## Crystals that contain silicon: minimum direct gaps

Take 11 crystals that contain silicon. Their minimum direct gaps were worked out with AM05 in VASP, and that is what the table shows. All crystal structures had been relaxed with PBEsol before these calculations were run. We didn't calculate the mean atomic mass. You can read it off the chemical formula.

| crystal | structure | minimum direct gap (eV) | mean atomic mass (u) |
|---|---|---|---|
| SiGe7 | Cm | 0.24 | 67.1 |
| RuSi | P2_13 | 0.32 | 64.6 |
| SiGe3 | P-4m2 | 0.48 | 61.5 |
| HfSiC2 | P3m1 | 1.10 | 57.6 |
| Si4GeSn | Cm | 0.63 | 50.6 |
| LaTaSiGeO8 | I-4m2 | 3.21 | 45.7 |
| Si5Ge | C2/m | 0.76 | 35.5 |
| Si4SnC5 | I-4 | 2.05 | 29.1 |
| MgZnSi2N4 | Pc | 4.10 | 25.2 |
| SiO2 | C222_1 | 5.70 | 20.0 |
| SiO2 | P6_422 | 5.80 | 20.0 |

SiO2 (P6_422) comes out with the largest minimum direct gap in the table, 5.80 eV, while SiGe7 has the smallest, 0.24 eV. Looking across the table, a larger minimum direct gap tends to come with a lower mean atomic mass. An exception is HfSiC2: its minimum direct gap is larger than that of Si4GeSn (1.10 eV against 0.63 eV), yet its mean atomic mass is higher (57.6 u against 50.6 u). If you split the table, the 3 crystals that contain oxygen come to a mean minimum direct gap of 4.90 eV, and the rest to 1.21 eV.